# Calculated density of states near the Fermi level and net spin moment per atom of films that contain cobalt

Listed: density of states near the Fermi level and net spin moment per atom of 7 films that contain cobalt. All values were calculated with revPBE in GPAW 26.7.0. Prior to these calculations, all structures had been relaxed with PBEsol.

| crystal | crystal structure | film | DOS within 0.2 eV of the Fermi level (states/eV per atom) | net moment per atom (μB) |
|---|---|---|---|---|
| CoCu3(111) | Cu3Au type | 6.1 Å | 1.0 | 0.348 |
| Fe3CoB4(001) | – | 8 Å, Co at the surface | 0.7 | 0.674 |
| CoPt(110) | P4/mmm | 5.6 Å | 1.5 | 1.239 |
| Co3Cu(100) | I4/mmm | 3.5 Å | 1.2 | 1.352 |
| FeCo3(11-20) | P-6m2 | 3.7 Å | 1.1 | 2.079 |
| Fe2Co5(100) | C2/m | 4.1 Å | 0.9 | 2.085 |
| Fe4Co(100) | – | 11 Å, Fe at the surface | 0.8 | 2.385 |

Of all entries, the net spin moment per atom is largest for Fe4Co(100), at 2.385 μB, and smallest for CoCu3(111), at 0.348 μB. The net spin moment per atom does not follow the density of states near the Fermi level in any clear way here. The 4 crystals that contain iron have a mean net spin moment per atom of 1.806 μB, the others one of 0.980 μB.